A table of maximum atomic spin moment, mean nearest-neighbour distance and density of states near the Fermi level for sheets that contain vanadium

Using VASP with PBE+D3(BJ), the maximum atomic spin moment, mean nearest-neighbour distance and density of states near the Fermi level were calculated for 7 sheets that contain vanadium. The table below shows what came out.

| crystal | form | max. spin moment of an atom (μB) | mean nearest-neighbour distance (Å) | DOS within 0.2 eV of the Fermi level (states/eV per atom) |
|---|---|---|---|---|
| NbVAs2Br2 | 2 layers | 1.07 | 2.533 | 0.69 |
| ZrVSe2S2 | 2 layers | 1.12 | 2.459 | 0.48 |
| V4Te2Se3S3 | single layer | 0.85 | 2.430 | 0.56 |
| VPtSe3S | single layer | 1.03 | 2.420 | 0.44 |
| HfVS4 | 4 layers | 1.04 | 2.409 | 0.45 |
| VS2 | parallel, S over a hollow | 0.82 | 2.343 | 0.40 |
| VSbN2Cl2 | single layer | 0.41 | 2.243 | 0.41 |

In this table, a larger mean nearest-neighbour distance mostly comes with a higher density of states near the Fermi level. We should read this as a tendency, since not every pair of crystals follows it. ZrVSe2S2 does not follow this pattern. Its mean nearest-neighbour distance of 2.459 Å is larger than the 2.430 Å of V4Te2Se3S3, yet its density of states near the Fermi level, 0.48 states/eV per atom, is lower than that of V4Te2Se3S3 (0.56 states/eV per atom).